# Calculated band gap and Poisson's ratio for crystals of space group R-3m that contain bismuth

Below you'll find 8 crystals of space group R-3m that contain bismuth with their band gap and Poisson's ratio. These are calculated values. The method was PBE, run in VASP.

```
crystal,band gap (eV),Poisson's ratio
RbLi6BiO6,1.501,0.2502
CsLi6BiO6,1.483,0.2322
KBiS2,1.444,0.2507
LiBiTe2,1.078,0.2540
KBiO2,0.932,0.2670
TlBiTe2,0.406,0.2493
Bi,0.000,0.3373
InBiN2,0.000,0.2929
```

The highest Poisson's ratio belongs to Bi, with 0.3373. The lowest belongs to CsLi6BiO6, with 0.2322. Crystals with a higher Poisson's ratio mostly have a smaller band gap. It is a tendency, not a strict rule. KBiS2 and TlBiTe2 go against this. KBiS2 has the higher Poisson's ratio, 0.2507 against 0.2493. Yet its band gap is larger, 1.444 eV against 0.406 eV. For the 3 crystals that contain lithium, I get a mean Poisson's ratio of 0.2455. The remaining ones give 0.2794.